**Calculated maximum shift of a host atom and outward shift of the neighbours of point defects in crystals that contain platinum**

This table holds 11 point defects in crystals that contain platinum. For each one it gives the maximum shift of a host atom and outward shift of the neighbours, as calculated with MEAM in LAMMPS.

| crystal | crystal structure | defect | max. shift of a host atom (Å) | mean outward shift of neighbours (Å) |
|---|---|---|---|---|
| Al3Pt2 | P-3m1 | Al vacancy (6-fold site), cell of 29 atoms | 0.122 | -0.12 |
| AlPt | P2_13 | Al vacancy, cell of 31 atoms | 0.068 | -0.05 |
| Pt2Mo | Immm | Mo vacancy, cell of 26 atoms | 0.093 | -0.05 |
| PtMo | WC type | Mo vacancy, −1% biaxial strain in the (0001) plane, cell of 35 atoms | 0.075 | -0.05 |
| Pt | fcc | Pt vacancy, cell of 26 atoms | 0.035 | -0.04 |
| CuPt | R-3m | Cu-on-Pt antisite, cell of 32 atoms | 0.055 | -0.03 |
| Cu3Pt | Cu3Au type | Cu vacancy, cell of 31 atoms | 0.055 | -0.01 |
| NiPt3 | Cu3Au type | Ni vacancy, cell of 31 atoms | 0.009 | 0.00 |
| Fe3Pt | Cu3Au type | Pt vacancy, cell of 31 atoms | 0.004 | 0.00 |
| NiPt | P4/mmm | Ni vacancy, cell of 31 atoms | 0.039 | 0.00 |
| TiPt8 | I4/mmm | Ti-on-Pt antisite (next to 11 Pt and 1 Ti), cell of 27 atoms | 0.019 | 0.01 |

The table shows a trend. When the outward shift of the neighbours is larger, the maximum shift of a host atom is mostly smaller. Compare the Cu vacancy in Cu3Pt and the Pt vacancy in Pt: outward shift of the neighbours -0.01 Å and -0.04 Å, maximum shift of a host atom 0.055 Å and 0.035 Å. Here the crystal with the larger outward shift of the neighbours has the larger maximum shift of a host atom, against the trend. The maximum shift of a host atom is largest for the Al vacancy in Al3Pt2 (0.122 Å) and smallest for the Pt vacancy in Fe3Pt (0.004 Å).